### Crystals of three elements: volume per atom, density and effective hole mass

Using VASP 6.6.1 at the r2SCAN+D3(BJ) level, we obtained the volume per atom, density and effective hole mass of 10 crystals of three elements, as listed below.

| crystal | structure | volume per atom (Å³) | density (g/cm³) | hole mass (mₑ) |
|---|---|---|---|---|
| AlB3N4 | P-6m2 | 10.68 | 2.244 | 1.25 |
| ZrPt2S6 | P-31m | 20.92 | 5.941 | 0.73 |
| PtSnS4 | C2/m | 21.11 | 5.795 | 0.53 |
| Al3In2As5 | R3m | 24.65 | 4.616 | 0.21 |
| Sn3Se5S | Cm | 25.78 | 5.605 | 0.44 |
| SnPBr | P3m1 | 26.88 | 4.728 | 0.62 |
| GaInSe2 | P-6m2 | 27.01 | 5.263 | 0.30 |
| In2SeS | Pm | 27.99 | 5.052 | 0.29 |
| Cd2TeS | P-4m2 | 29.63 | 5.387 | 0.25 |
| Bi6Te7Se2 | C2/m | 33.80 | 7.550 | 0.20 |

Of all entries, AlB3N4 has the largest effective hole mass (1.25 mₑ) and Bi6Te7Se2 the smallest (0.20 mₑ). There is a clear tendency for the effective hole mass to be smaller in crystals whose volume per atom is larger. For GaInSe2 and Al3In2As5, the trend does not hold: the volume per atom is 27.01 Å³ for GaInSe2 and 24.65 Å³ for Al3In2As5, whereas the effective hole mass is 0.30 mₑ and 0.21 mₑ, respectively, so the effective hole mass of GaInSe2 is larger.